# Crystals that contain arsenic compared by mean nearest-neighbour distance and density

The rows hold 19 crystals that contain arsenic. Their mean nearest-neighbour distance and density are calculated values, obtained with PBEsol in GPAW. The mean atomic mass was not computed. It is read off the chemical formula.

```
crystal	mean nearest-neighbour distance (Å)	mean atomic mass (u)	density (g/cm³)
TiSiAs2O (Cm)	2.0068	48.4	4.7
B4Sb3As (I-42m)	2.1514	60.4	6.0
Ga2BAs3 (Cmc2_1)	2.2045	62.5	5.4
Cr2AsP (Pmn2_1)	2.3165	52.5	6.9
RuAsS (P2_1/c)	2.3267	69.4	7.2
ZnGeAs2 (P-4m2)	2.4278	72.0	5.3
NbVAsP (Imm2)	2.4478	62.4	6.9
Al2Ga3InAs6 (Cm)	2.4695	69.0	4.8
AlGaInAs3 (Fdd2)	2.4855	72.7	4.9
Sb3As4P (R3m)	2.5637	87.0	6.1
In4As3P (P-4m2)	2.6017	89.4	5.4
In8As7P (I-42m)	2.6069	92.1	5.5
Na2Li2AsBr (R3m)	2.6947	35.8	2.3
BiAs6 (C2/m)	2.7129	94.1	7.3
Lu4AsPSe3 (P-6m2)	2.7353	115.9	7.7
In4Sb3As (P-4m2)	2.7569	112.4	5.7
Ba3AsN (Pm-3m)	2.9134	100.2	5.3
Y2BiAs (P4/mmm)	3.0021	115.4	7.1
Bi2AsTe3 (P-3m1)	3.0681	145.9	8.1
```

Where the mean atomic mass is higher, the mean nearest-neighbour distance is mostly larger too. One exception is RuAsS. Its mean atomic mass is higher than that of Na2Li2AsBr, 69.4 u against 35.8 u. Yet its mean nearest-neighbour distance is smaller, 2.3267 Å against 2.6947 Å. At the top for mean nearest-neighbour distance stands Bi2AsTe3, with 3.0681 Å. At the bottom stands TiSiAs2O, with 2.0068 Å.

Whether each of these crystals can be made is not shown by such calculations. Some are purely hypothetical.